Using VASP with PBE, we calculated the density and volume per atom of 7 crystals of space group P4/mmm that contain sulfur. The table summarises these values.

```
crystal    density (g/cm³)  volume per atom (Å³)
Cd4S                   4.8                  33.5
BiS4                   3.4                  32.9
ZnCd2Te2S              5.5                  29.2
ZrInS3                 3.8                  26.1
SnS4                   3.6                  22.6
NbSnS4                 4.6                  20.2
Be3Te2S                4.5                  19.5
```

Among these crystals, ZnCd2Te2S has the highest density, at 5.5 g/cm³, and BiS4 the lowest density, at 3.4 g/cm³. For this set of crystals, the density and the volume per atom vary without any clear link between them. We can write the density as the mean atomic mass divided by the volume per atom. For masses in u and volumes in Å³, this quotient times 1.6605 is the density in g/cm³.